**Calculated electron affinity, minimum direct gap and ionisation energy of films with (010) faces**

The table below lists the electron affinity, minimum direct gap and ionisation energy of 10 films with (010) faces. All values were calculated with PBEsol+D3(BJ) in SIESTA. The structures used here had been relaxed beforehand with a different method, PBEsol.

```json
[
  {"crystal": "ZnCd3Se4(010)", "crystal structure": "Cm", "film": "6.3 Å", "electron affinity (eV)": 3.7, "minimum direct gap (eV)": 2.07, "ionisation energy (eV)": 5.8},
  {"crystal": "Si2N2O(010)", "crystal structure": "Cmc2_1", "film": "8.3 Å", "electron affinity (eV)": 3.5, "minimum direct gap (eV)": 3.07, "ionisation energy (eV)": 6.6},
  {"crystal": "Al2B2SbAs3(010)", "crystal structure": "Cm", "film": "7.4 Å", "electron affinity (eV)": 4.4, "minimum direct gap (eV)": 0.88, "ionisation energy (eV)": 4.9},
  {"crystal": "Na3AlGeSe(010)", "crystal structure": "Ima2", "film": "20.6 Å", "electron affinity (eV)": 1.6, "minimum direct gap (eV)": 0.72, "ionisation energy (eV)": 2.1},
  {"crystal": "Mg3ZnO4(010)", "crystal structure": "C2/m", "film": "7.5 Å", "electron affinity (eV)": 2.9, "minimum direct gap (eV)": 1.42, "ionisation energy (eV)": 4.3},
  {"crystal": "Ga4InSb4P(010)", "crystal structure": "Cm", "film": "8.6 Å", "electron affinity (eV)": 3.8, "minimum direct gap (eV)": 0.75, "ionisation energy (eV)": 4.6},
  {"crystal": "GaIn3N4(010)", "crystal structure": "Cm", "film": "3.4 Å", "electron affinity (eV)": 3.9, "minimum direct gap (eV)": 1.65, "ionisation energy (eV)": 5.4},
  {"crystal": "Cd2SeS(010)", "crystal structure": "Pmc2_1", "film": "21.9 Å", "electron affinity (eV)": 4.6, "minimum direct gap (eV)": 1.08, "ionisation energy (eV)": 5.7},
  {"crystal": "SiGeO4(010)", "crystal structure": "Cmmm", "film": "6.1 Å", "electron affinity (eV)": 5.5, "minimum direct gap (eV)": 2.45, "ionisation energy (eV)": 8.0},
  {"crystal": "In2Ag3BiO6(010)", "crystal structure": "C2/m", "film": "10.2 Å", "electron affinity (eV)": 3.4, "minimum direct gap (eV)": 1.70, "ionisation energy (eV)": 5.0}
]
```

In most pairs of crystals, the one with the larger minimum direct gap also has the higher ionisation energy. Mg3ZnO4(010) and Al2B2SbAs3(010) go against this tendency: Mg3ZnO4(010) has the larger minimum direct gap (1.42 eV against 0.88 eV), yet its ionisation energy is lower, 4.3 eV against 4.9 eV. The tendency is broken by In2Ag3BiO6(010) and Cd2SeS(010) as well. Here the larger minimum direct gap belongs to In2Ag3BiO6(010), 1.70 eV as opposed to 1.08 eV, whereas the ionisation energy is lower for In2Ag3BiO6(010) (5.0 eV) than for Cd2SeS(010) (5.7 eV). The largest minimum direct gap in this set belongs to Si2N2O(010) (3.07 eV) and the smallest to Na3AlGeSe(010) (0.72 eV).